Computed mean nearest-neighbour distance and formation energy of crystals of space group P6_3/mmc

Here you find 10 crystals of space group P6_3/mmc. For each of them, the mean nearest-neighbour distance and formation energy were calculated with r2SCAN in VASP 6.6.1, and the table shows the results.

```
crystal,mean nearest-neighbour distance (Å),formation energy (eV/atom)
Ba3LiN,2.9985,-0.3928
HfCuSn,2.7196,-0.2785
Nb2GeAs,2.5932,-0.4476
TaCr2,2.5446,0.0805
CuTe,2.5330,-0.0659
Zr2TlC,2.5267,-0.7940
HgS,2.5002,-0.1140
AlMo4C3,2.2114,-0.0436
Cr2GeC,2.1265,0.0645
CrN,2.0094,-0.4977
```

The formation energy does not follow the mean nearest-neighbour distance in any clear way here.